### Computed gap between filled and empty levels, maximum shift of a host atom, defect formation energy and outward shift of the neighbours of point defects in crystals that contain tellurium

The table lists gap between filled and empty levels, maximum shift of a host atom, defect formation energy and outward shift of the neighbours for 8 point defects in crystals that contain tellurium. We compute every value with PBE+D3(BJ), running GPAW.

```
crystal,crystal structure,defect,gap between filled and empty levels (eV),max. shift of a host atom (Å),defect formation energy (eV),mean outward shift of neighbours (Å)
Ga8TeSe7,P3m1,"Ga vacancy (site 1 of 8), cell of 47 atoms",0.0,1.2,2.6,-0.608
Ga2TeSe,Cm,"Te vacancy (site 1 of 3), cell of 35 atoms",0.7,0.5,2.1,-0.357
GaIn3Te2Se2,P3m1,"Te vacancy (site 1 of 2), cell of 31 atoms",0.2,0.4,1.6,-0.356
Bi6TeSe5,P3m1,"Se vacancy (site 2 of 5), cell of 35 atoms",0.0,0.2,1.9,-0.249
Bi4Te3S3,Cm,"Te vacancy (next to 6 Bi), cell of 29 atoms",0.4,0.4,1.6,-0.200
GaTlGe2Te2,R3m,"Ge-on-Tl antisite, cell of 24 atoms",0.0,0.2,0.1,-0.139
Ga3InTe4,P3m1,"In-on-Ga antisite (site 2 of 3), cell of 32 atoms",0.2,0.2,0.1,0.123
GaGeTe,R-3m,"Te-on-Ge antisite, cell of 24 atoms",0.0,0.3,1.4,0.281
```

Of all these crystals, the Ga vacancy in Ga8TeSe7 shows the smallest outward shift of the neighbours at −0.608 Å, while the Te-on-Ge antisite in GaGeTe reaches 0.281 Å, the largest outward shift of the neighbours here. If we compare any two crystals, the one with the higher defect formation energy most often has the smaller outward shift of the neighbours. Compare the Te-on-Ge antisite in GaGeTe with the Ge-on-Tl antisite in GaTlGe2Te2. With 1.4 eV against 0.1 eV, the Te-on-Ge antisite in GaGeTe has the higher defect formation energy, yet its outward shift of the neighbours of 0.281 Å comes out larger than the −0.139 Å we find for the Ge-on-Tl antisite in GaTlGe2Te2. Averaging the outward shift of the neighbours over the 4 crystals that contain selenium gives −0.392 Å. Over the remaining crystals it gives 0.016 Å.

All defects here carry no charge. Their energies refer to atoms exchanged with the pure elements.